### Change in volume per atom, maximum atomic spin moment and gap between filled and empty levels of point defects in crystals that contain oxygen

The table lists change in volume per atom, maximum atomic spin moment and gap between filled and empty levels for 7 point defects in crystals that contain oxygen. All values were calculated with PBEsol in Quantum ESPRESSO.

```
crystal    crystal structure                      defect  change in volume (%)  max. spin moment of an atom (μB)  gap between filled and empty levels (eV)
TiMnO3                   R3c  Cr-doped, cell of 40 atoms                 -0.77                              3.73                                      0.00
La2TiZnO6                R-3  Hf-doped, cell of 30 atoms                  0.20                              0.31                                      0.00
LiNbO3                   R-3  Mg-doped, cell of 40 atoms                 -0.40                              0.06                                      0.00
RbCuO                 I4/mmm                       25% N                  2.28                              0.33                                      0.26
ScTaO4                  P2_1                     12.5% N                  1.81                              0.52                                      0.41
SiO2                      C2                     12.5% N                  3.13                              0.51                                      0.50
MgO                rock salt  Pd-doped, cell of 54 atoms                  1.04                              1.16                                      0.88
```

Crystals with a larger change in volume per atom mostly have a larger gap between filled and empty levels as well. Compare RbCuO with 25% N with Pd-doped MgO. The change in volume per atom is 2.28 % for RbCuO with 25% N and 1.04 % for Pd-doped MgO, so it is larger for RbCuO with 25% N. The gap between filled and empty levels is 0.26 eV for RbCuO with 25% N and 0.88 eV for Pd-doped MgO, which is smaller for RbCuO with 25% N.